The table lists the minimum direct gaps of 8 crystals that contain aluminium, calculated with r2SCAN0 in VASP. The geometries came from an earlier relaxation with PBEsol. The mean atomic masses were derived from the formulas alone.

```
crystal    structure  minimum direct gap (eV)  mean atomic mass (u)
InAlSb2       Pmc2_1                      2.2                    96
AlIn2As3        P3m1                      1.9                    80
BaAlGeH         P3m1                      2.5                    59
KHf2AlO6        Amm2                      5.9                    52
LaAlFe2O6         R3                      4.9                    37
YScAlN3         P3m1                      3.6                    34
Sc2AlGaO6         R3                      7.8                    28
ScAlN2          C2/m                      3.9                    25
```

The minimum direct gap was largest for Sc2AlGaO6, with 7.8 eV, and smallest for AlIn2As3, with 1.9 eV. Crystals with a larger minimum direct gap mostly had a lower mean atomic mass. Against this, KHf2AlO6 had a larger minimum direct gap than YScAlN3 (5.9 eV and 3.6 eV), while its mean atomic mass was higher (52 u and 34 u). The mean minimum direct gap was 6.2 eV for the 3 crystals that contain oxygen and 2.8 eV for all other entries.